## Results for ionisation energy, electron affinity and band gap of films that contain aluminium

In the table that follows, 11 films that contain aluminium are listed together with their ionisation energy, electron affinity and band gap, as calculated with PBE in Quantum ESPRESSO 7.5.

| crystal | crystal structure | film | ionisation energy (eV) | electron affinity (eV) | band gap (eV) |
|---|---|---|---|---|---|
| AlGaO3(100) | C2/m | 6.0 Å | 7.158 | 4.08 | 3.078 |
| NbAlO4(001) | C2/m | 12.4 Å | 6.836 | 3.57 | 3.268 |
| AlInHgO4(11-20) | R3m | 5.0 Å | 6.742 | 5.04 | 1.700 |
| Al4GaP5(11-20) | R3m | 7.8 Å | 5.691 | 4.30 | 1.387 |
| AlIn4P5(11-20) | R3m | 4.1 Å | 5.548 | 3.61 | 1.942 |
| Al2Ga3P5(100) | I-4m2 | 7.8 Å | 5.524 | 4.20 | 1.328 |
| AlGaSbP(11-20) | R3m | 4.2 Å | 5.397 | 3.71 | 1.683 |
| AlAs(110) | zinc blende | 8.1 Å | 5.352 | 4.19 | 1.161 |
| AlGaTlP3(010) | Imm2 | 6.0 Å | 5.160 | 4.77 | 0.395 |
| AlIn4As5(11-20) | R3m | 6.5 Å | 5.006 | 4.46 | 0.541 |
| ScAlN2(11-20) | – | 9 Å, Al at the surface | 3.788 | 2.80 | 0.987 |

As a rule, though not without exceptions, the crystals with the larger band gaps are also those with the higher ionisation energies. An exception is provided by ScAlN2(11-20) and AlGaTlP3(010). The band gap is larger for ScAlN2(11-20), at 0.987 eV compared with 0.395 eV, yet the ionisation energy of ScAlN2(11-20) is lower, at 3.788 eV compared with 5.160 eV. The highest ionisation energy in the table is found for AlGaO3(100) (7.158 eV), and the lowest ionisation energy for ScAlN2(11-20) (3.788 eV). Averaged over the 3 crystals that contain oxygen, the ionisation energy amounts to 6.912 eV. For the rest of the table the corresponding mean is 5.183 eV.